**Table of Fermi velocity, elastic constant C11 and transverse speed of sound: crystals that contain vanadium**

Calculated with PBEsol in the unnamed plane-wave code: Fermi velocity, elastic constant C11 and transverse speed of sound of 12 crystals that contain vanadium. Mean atomic masses come from the formulas, not from the calculations.

\begin{tabular}{lrrrr}
\hline
crystal & mean Fermi velocity (×10⁵ m/s) & C11 (GPa) & mean atomic mass (u) & transverse speed of sound (km/s) \\
\hline
V2Al (I4/mmm) & 2.8 & 256 & 43 & 4.4 \\
VCu3 (P4/mmm) & 3.7 & 281 & 60 & 2.7 \\
VMoC2 (R3m) & 3.5 & 288 & 43 & 2.8 \\
TiVC (R3m) & 2.8 & 334 & 37 & 3.0 \\
ZrVSiC (P4/mmm) & 3.2 & 337 & 46 & 4.0 \\
NbVPC (R3m) & 3.5 & 369 & 47 & 4.2 \\
VRh3 (Cu3Au type) & 4.9 & 457 & 90 & 4.0 \\
VCrCN (P4/mmm) & 2.9 & 472 & 32 & 5.1 \\
VAlC2 (R-3m) & 5.3 & 492 & 25 & 5.7 \\
VB (rock salt) & 4.3 & 591 & 31 & 5.3 \\
NbVC2 (P4/mmm) & 5.2 & 596 & 42 & 5.6 \\
VN (rock salt) & 4.5 & 697 & 32 & 5.3 \\
\hline
\end{tabular}

5.7 km/s for VAlC2 is the highest transverse speed of sound listed. The lowest is 2.7 km/s, for VCu3. The table shows a tendency: a higher elastic constant C11 goes mostly with a higher transverse speed of sound. TiVC and V2Al go against this. TiVC has the higher elastic constant C11 (334 GPa against 256 GPa), yet its transverse speed of sound is lower: 3.0 km/s against 4.4 km/s.